We calculated the band gap, formation energy and volume per atom of 8 crystals that contain sulfur with WC in ABINIT 10.8.3 and give the results in the table.

```
crystal  structure  band gap (eV)  formation energy (eV/atom)  volume per atom (Å³)
PbS      rock salt            0.2                      -0.559                  25.8
CdZnS2         R3m            1.2                      -0.698                  21.9
CdZnS2        P3m1            1.3                      -0.697                  21.9
GeS      rock salt            0.0                      -0.285                  19.1
SnS      rock salt            0.0                      -0.472                  23.8
CdZnS2       P-4m2            1.3                      -0.713                  21.8
ZrS2      P4_2/nmc            0.7                      -1.424                  20.1
AgOsS3         R3c            0.0                      -0.025                  17.5
```

The band gap and the formation energy tend to run against each other. A larger band gap usually comes with a lower formation energy. This does not hold for CdZnS2 (P3m1) against ZrS2. With 1.3 eV its band gap is larger than the 0.7 eV of ZrS2, but its formation energy is higher: -0.697 eV/atom compared with -1.424 eV/atom.

For GeS -0.285 eV/atom, SnS -0.472 eV/atom, PbS -0.559 eV/atom, where one element moves down its group, the formation energy goes down at each step. No crystal here has a formation energy above that of AgOsS3, which is -0.025 eV/atom, and none has one below that of ZrS2, which is -1.424 eV/atom. Band gaps calculated with WC are usually smaller than measured ones.